I calculated the Fermi velocity and density of states near the Fermi level of 8 crystals that contain silicon with RPBE, running SIESTA, and set out the values in the table below. The geometries come from an earlier relaxation with PBE. The mean atomic mass is derived from the formula of each crystal and not from the calculations.

| crystal | mean Fermi velocity (×10⁵ m/s) | DOS within 0.2 eV of the Fermi level (states/eV per atom) | mean atomic mass (u) |
|---|---|---|---|
| VPtSi (half-Heusler) | 1.610 | 0.80 | 91 |
| SiSn (I-4m2) | 12.397 | 0.41 | 73 |
| Nb2SiC (R-3m) | 4.704 | 0.68 | 56 |
| VCo2Si (Heusler) | 2.038 | 0.80 | 49 |
| NiSi (NiAs type) | 7.057 | 0.45 | 43 |
| NiSi (zinc blende) | 8.267 | 0.50 | 43 |
| NiSi (CsCl type) | 6.853 | 0.32 | 43 |
| SiC (rock salt) | 5.070 | 0.16 | 20 |

Looking down the table, I see that the crystals with a higher mean atomic mass mostly show a higher density of states near the Fermi level too. A counterexample: SiSn (mean atomic mass 73 u, density of states near the Fermi level 0.41 states/eV per atom) and VCo2Si (mean atomic mass 49 u, density of states near the Fermi level 0.80 states/eV per atom). The mean atomic mass of SiSn is higher, yet its density of states near the Fermi level is lower.